## Density, shear modulus and formation energy calculated for crystals that contain ruthenium

The following table contains density, shear modulus and formation energy for 11 crystals that contain ruthenium. The values were calculated with UPET at the PET-OMat-S level. Mean atomic masses are obtained from the formulas alone and were not calculated.

| crystal | structure | mean atomic mass (u) | density (g/cm³) | shear modulus (GPa) | formation energy (eV/atom) |
|---|---|---|---|---|---|
| NbCoNiRu | Pmmm | 77.90 | 9.814 | 111.7 | -0.187 |
| Ti2CoRuSi8 | P2/m | 40.03 | 4.367 | 63.4 | -0.332 |
| Ni3RuSi8 | Cmmm | 41.82 | 5.032 | 39.1 | -0.354 |
| Ni3RuSi4 | R3 | 48.69 | 6.851 | 72.4 | -0.505 |
| Co2RuSi6 | Immm | 43.05 | 5.193 | 39.4 | -0.373 |
| Ir3Ru2Si10 | I4/mmm | 70.64 | 7.547 | 40.6 | -0.419 |
| Al2Ru | Pnma | 51.68 | 6.075 | 81.7 | -0.611 |
| MnRuP2 | P2_1/m | 54.49 | 7.253 | 108.0 | -0.608 |
| RuMoN2 | P6_3/mmc | 56.26 | 9.299 | 114.2 | -0.013 |
| CoNiRuGe6 | Imm2 | 72.72 | 7.526 | 30.6 | -0.129 |
| AlCu2Ru | R-3m | 63.79 | 8.239 | 44.0 | -0.157 |

Where the mean atomic mass is higher, the density is, as a rule, higher too. Against this trend, the density of CoNiRuGe6 (7.526 g/cm³) is lower than that of RuMoN2 (9.299 g/cm³), even though the mean atomic mass of CoNiRuGe6 (72.72 u) is higher than that of RuMoN2 (56.26 u). Heavier atoms are found in CoNiRuGe6 than in RuMoN2, yet CoNiRuGe6 has the lower density. The reason lies in the volume per atom, which is 16.045 Å³ for CoNiRuGe6 and 10.047 Å³ for RuMoN2. As density equals mean atomic mass over volume per atom, the larger volume of CoNiRuGe6 decides the comparison. A mean density of 5.798 g/cm³ is found for the 5 crystals that contain silicon, compared with 8.034 g/cm³ for the remainder. Among the crystals listed, NbCoNiRu has the highest density, at 9.814 g/cm³, and Ti2CoRuSi8 the lowest, at 4.367 g/cm³.